### Results for crystals that contain aluminium: elastic constant C33 and elastic constant C12

The table lists elastic constant C33 and elastic constant C12 for 18 crystals that contain aluminium. I calculated every value with PBEsol, running VASP 6.6.1.

| crystal | structure | C33 (GPa) | C12 (GPa) |
|---|---|---|---|
| LaAlO3 | R-3c | 408 | 180 |
| Al6MoO12 | R-3 | 359 | 135 |
| Ti2NbAl3 | P-3m1 | 286 | 121 |
| AlCoCu | P3m1 | 285 | 114 |
| MgAlInO4 | R3m | 268 | 132 |
| ZrAl6W | P4/mmm | 263 | 124 |
| TiNbAl2 | I-4m2 | 252 | 150 |
| Al2NiRh | P4/mmm | 247 | 147 |
| YAlO3 | R32 | 230 | 155 |
| Al3NiPtRh | P4mm | 227 | 156 |
| Al5Co | I4/mcm | 226 | 54 |
| AlGa3SbP3 | R3m | 147 | 47 |
| AlGaSe3 | R3c | 133 | 63 |
| SrAl4 | I4/mmm | 127 | 49 |
| AlGa2InP4 | I-42m | 123 | 59 |
| AlGa3As2P2 | P-4m2 | 118 | 29 |
| AlIn2Sb3 | I-4m2 | 66 | 21 |
| AlAgCl4 | P-42c | 16 | 4 |

The highest elastic constant C12 belongs to LaAlO3 (180 GPa), while AlAgCl4 has the lowest (4 GPa). On the whole, the elastic constant C12 rises with the elastic constant C33 in this table.

Ti2NbAl3 and Al3NiPtRh go the other way. The elastic constant C33 is 286 GPa for Ti2NbAl3 and 227 GPa for Al3NiPtRh, so higher for Ti2NbAl3, but the elastic constant C12 of Ti2NbAl3 is lower, 121 GPa against 156 GPa. Another case is AlCoCu, which has a higher elastic constant C33 than YAlO3 (285 GPa vs. 230 GPa) and still ends up with a lower elastic constant C12: 114 GPa, compared with 155 GPa for YAlO3. For YAlO3 and Al5Co, a similar elastic constant C33 (230 GPa, 226 GPa) goes with a clearly different elastic constant C12 (155 GPa, 54 GPa).